# Films with (001) faces: maximum atomic spin moment and density of states near the Fermi level

This table gives maximum atomic spin moment and density of states near the Fermi level for 7 films with (001) faces. None of these values are measured. They come from r2SCAN+rVV10 calculations carried out in the unnamed plane-wave code. We took the structures as relaxed with PBEsol and did not relax them again.

```
crystal       crystal structure    film  max. spin moment of an atom (μB)  DOS within 0.2 eV of the Fermi level (states/eV per atom)
CoRu(001)                  Cmcm  11.7 Å                               1.9                                                        1.3
CoNiRu(001)              P2_1/m  12.3 Å                               2.0                                                        1.2
Co3B(001)                  Pnma  10.9 Å                               1.8                                                        0.7
Co2Cu(001)                 P2/m  12.1 Å                               2.0                                                        0.6
TiCr2S4(001)               C2/m  10.6 Å                               2.6                                                        0.6
LaMnSi2(001)               Cmcm   4.0 Å                               3.4                                                        0.5
Ti2CrN3(001)               Immm   4.4 Å                               2.1                                                        0.3
```

The density of states near the Fermi level is highest for CoRu(001) (1.3 states/eV per atom) and lowest for Ti2CrN3(001) (0.3 states/eV per atom). Crystals with a higher density of states near the Fermi level mostly have a smaller maximum atomic spin moment, though this is a tendency and not a strict rule. The trend does not hold for CoRu(001) and Co3B(001). The density of states near the Fermi level is 1.3 states/eV per atom for CoRu(001) and 0.7 states/eV per atom for Co3B(001), while the maximum atomic spin moment is 1.9 μB and 1.8 μB respectively, so the maximum atomic spin moment of CoRu(001) is larger. The 4 crystals that contain cobalt have a mean density of states near the Fermi level of 0.9 states/eV per atom, compared with 0.5 states/eV per atom for the others.